### Calculated minimum optical phonon frequency and density for crystals that contain manganese

Here are the minimum optical phonon frequency and density for 18 crystals that contain manganese. All values were calculated with MACE-MPA-0, using MACE 0.3.16.

\begin{tabular}{lrrr}
\hline
crystal & structure & min. optical phonon at Γ (cm⁻¹) & density (g/cm³) \\
\hline
SrMnOsO4 & I4mm & -174 & 7.2 \\
Mn4Te2SeS & R3m & 31 & 4.2 \\
MnZnPd4 & P2\_1/m & 57 & 10.0 \\
LaMg2Mn & P4/mmm & 61 & 4.3 \\
La4Mn3RuSi4 & Pmm2 & 65 & 6.1 \\
MnFeCo3Pd3 & P2/m & 73 & 9.5 \\
TiMnGa2 & Pmmm & 75 & 6.8 \\
MnFeNiPt & Cmmm & 77 & 11.6 \\
MnCd2Cu & P4/mmm & 84 & 8.3 \\
Zr2Mn3Fe3N2 & P-4m2 & 99 & 7.7 \\
Mn3CrO8 & C2/m & 104 & 4.9 \\
Mn2FeCo3Ni6 & Pmm2 & 106 & 8.5 \\
ZrMnO3 & R3c & 115 & 4.9 \\
MnCo2Ni5 & Cmmm & 115 & 8.7 \\
Mn3B & Cmcm & 151 & 7.7 \\
Mn2ZnAl & P4/mmm & 156 & 6.3 \\
MnFeCo2 & P4/mmm & 181 & 8.1 \\
MnNi3 & Cu3Au type & 192 & 8.4 \\
\hline
\end{tabular}

The density does not follow the minimum optical phonon frequency in any obvious pattern here. With minimum optical phonon frequencies of 104 cm⁻¹ and 106 cm⁻¹, Mn3CrO8 and Mn2FeCo3Ni6 hardly differ in this respect. In density, though, they are clearly apart: 4.9 g/cm³ for Mn3CrO8 and 8.5 g/cm³ for Mn2FeCo3Ni6. In the phonon table, a negative frequency stands for an imaginary one. It means the structure is not stable in this form.